Calculation results for crystals that contain iodine, volume per atom and Young's modulus

The table lists the volume per atom and Young's modulus of 10 crystals that contain iodine. All values were calculated with r2SCAN in VASP.

```
crystal          structure  volume per atom (Å³)  Young's modulus (GPa)
Li2IBr              P4/mmm                 23.85                  40.66
Li4I3Br              Pm-3m                 25.41                  38.37
CsGeI2Cl            P4/mmm                 37.89                  34.60
K4ICl3               Pm-3m                 35.14                  22.63
CsPbI3    cubic perovskite                 51.19                  20.36
K2ICl               P4/mmm                 38.71                  19.95
Rb2PtI6              Fm-3m                 40.89                  15.20
Rb2WI6               Fm-3m                 40.90                  15.13
Cs2HfI6              Fm-3m                 45.60                  14.38
Cs2SnI6              Fm-3m                 46.13                  13.85
```

For CsPbI3, the volume per atom is 51.19 Å³. No other crystal here reaches that. At the other end stands Li2IBr, with 23.85 Å³. Where the Young's modulus is higher, the volume per atom is mostly smaller. CsPbI3 and Rb2WI6 break the tendency. With 20.36 GPa, the Young's modulus of CsPbI3 is higher than the 15.13 GPa of Rb2WI6. Its volume per atom, 51.19 Å³, is larger than the 40.90 Å³ of Rb2WI6. Split the table in two. The 4 crystals that contain caesium average 45.20 Å³ in volume per atom. The others average 34.15 Å³.